Lattice parameter b and lattice parameter a for a set of crystals of space group P2/m that contain nitrogen

Values of lattice parameter b and lattice parameter a were computed with MACE-MPA-0 in MACE 0.3.16 for 15 crystals of space group P2/m that contain nitrogen. They are listed below.

| crystal | b (Å) | a (Å) |
|---|---|---|
| Zr2CrMo5N8 | 2.92 | 5.0760 |
| ScAlGa2N4 | 3.07 | 5.2184 |
| ZrHfCN | 3.27 | 5.6437 |
| ZrTi2N3 | 3.10 | 5.3742 |
| Ti3Nb5N8 | 3.05 | 5.4209 |
| Al5InN6 | 2.96 | 5.1595 |
| HfNb2MoN4 | 2.98 | 5.1501 |
| ScAlIn2N4 | 3.20 | 5.5383 |
| Al2GaInN4 | 3.04 | 5.2611 |
| Zr5TiV2C4N4 | 3.19 | 5.5193 |
| ZrHf2TiN4 | 3.19 | 5.5046 |
| Ga5InN6 | 3.00 | 5.6419 |
| ZrTiV2N4 | 3.04 | 5.1574 |
| HfTi2N3 | 3.09 | 5.3393 |
| ZrMo3N4 | 2.93 | 5.0671 |

Of all crystals in the table, ZrHfCN has the largest lattice parameter b, at 3.27 Å. Zr2CrMo5N8 has the smallest, at 2.92 Å. For most crystals in the table, a larger lattice parameter a corresponds to a larger lattice parameter b. One exception is Ga5InN6. Its lattice parameter a is larger than that of ZrTi2N3 (5.6419 Å against 5.3742 Å), but its lattice parameter b, 3.00 Å, is smaller than that of ZrTi2N3, 3.10 Å. The 3 crystals that contain molybdenum have a mean lattice parameter b of 2.94 Å. For the others, the mean is 3.10 Å.